Band gaps of crystals of space group P-3m1 that contain oxygen

This page collects 10 crystals of space group P-3m1 that contain oxygen together with their band gaps, which we calculated with LDA using CP2K 2026.2. The crystal structures used here had been relaxed beforehand with r2SCAN. While the other values are calculated, the mean atomic mass is read off from the composition given by the formula.

| crystal | band gap (eV) | mean atomic mass (u) |
|---|---|---|
| ZnCd2O3 | 0.0 | 56 |
| ZnCu2O3 | 0.0 | 40 |
| YScGa2O6 | 2.5 | 37 |
| ScGaCu2O4 | 0.9 | 38 |
| K3NaSe2O8 | 3.8 | 30 |
| ScAl2GaO6 | 3.4 | 26 |
| La2SO2 | 2.7 | 68 |
| YScAl2O6 | 3.9 | 28 |
| Mg2ZnO3 | 3.0 | 27 |
| MgZnO2 | 1.8 | 30 |

If we separate out the 4 crystals that contain zinc, their mean band gap is 1.2 eV, against 2.9 eV for the remainder of the table. Sorting the table by mean atomic mass shows the band gap mostly falling, so crystals with a higher mean atomic mass usually have a smaller band gap. One exception to this is La2SO2, which has a higher mean atomic mass than ScGaCu2O4 (68 u against 38 u), yet its band gap of 2.7 eV is larger than the 0.9 eV of ScGaCu2O4. It is worth remembering that LDA usually gives band gaps smaller than those found in measurements.